Computed change in volume per atom and distance to the site's neighbours across point defects in crystals that contain chlorine

This table gathers calculated values of change in volume per atom and distance to the site's neighbours for 11 point defects in crystals that contain chlorine. The calculations used MACE-MPA-0 and were run in MACE.

| crystal | crystal structure | defect | change in volume (%) | mean distance to neighbours (Å) |
|---|---|---|---|---|
| Na4Br3Cl | Pm-3m | 8.33% Te | 4.392 | 3.04 |
| Sr2NCl | R-3m | S-doped, cell of 28 atoms | 3.040 | 2.87 |
| Na4BrCl3 | Immm | 25% Mg, −0.75% biaxial strain in the (100) plane | 1.983 | 2.91 |
| Cs2PtCl6 | Fm-3m | Se-doped, cell of 36 atoms | 0.670 | 2.41 |
| Na2HCl | C2/m | O-doped, +0.5% biaxial strain in the (10-10) plane, cell of 36 atoms | 0.651 | 2.30 |
| SrBiClO2 | Cmcm | 16.7% Se | 0.352 | 3.67 |
| PbSbClO2 | Cmcm | Cu-doped, cell of 30 atoms | -0.385 | 2.00 |
| Ag2BrCl | R-3m | 25% Zn, −1.5% biaxial strain in the (0001) plane | -0.447 | 2.79 |
| KAs4ClO6 | P6/mmm | Ge-doped, cell of 36 atoms | -0.590 | 1.85 |
| Th2BrN2Cl | P2_1/m | S-doped, cell of 24 atoms | -2.245 | 3.53 |
| Na6MnCl8 | Fm-3m | 16.7% Mg | -2.318 | 2.61 |

In this set, the change in volume per atom spans -2.318 % (Na6MnCl8 with 16.7% Mg) to 4.392 % (Na4Br3Cl with 8.33% Te). The distance to the site's neighbours does not follow the change in volume per atom in any obvious way here.